## Results for crystals of space group I-4m2 that contain antimony: elastic constant C11, maximum zone-centre phonon frequency without LO shift and Young's modulus

The table lists elastic constant C11, maximum zone-centre phonon frequency without LO shift and Young's modulus for 6 crystals of space group I-4m2 that contain antimony. All values were calculated with r2SCAN in VASP.

\begin{tabular}{lrrr}
\hline
crystal & C11 (GPa) & max. phonon at Γ, no LO shift (cm⁻¹) & Young's modulus (GPa) \\
\hline
Ga3SbAs2 & 125.9 & 256 & 101.2 \\
AlIn2Sb3 & 88.4 & 309 & 64.8 \\
AlIn4Sb5 & 83.5 & 306 & 62.0 \\
GaIn2Sb2P & 98.5 & 288 & 75.1 \\
Al3SbAs2 & 129.6 & 375 & 100.7 \\
Al2GaSb3 & 105.6 & 340 & 82.9 \\
\hline
\end{tabular}

Where the Young's modulus is higher, the elastic constant C11 is mostly higher too. An exception: Ga3SbAs2 has a higher Young's modulus than Al3SbAs2 (101.2 GPa against 100.7 GPa), yet its elastic constant C11 of 125.9 GPa is lower than the 129.6 GPa of Al3SbAs2. Al3SbAs2 and AlIn4Sb5 mark the two ends of the elastic constant C11 range. The value is 129.6 GPa for Al3SbAs2 and 83.5 GPa for AlIn4Sb5.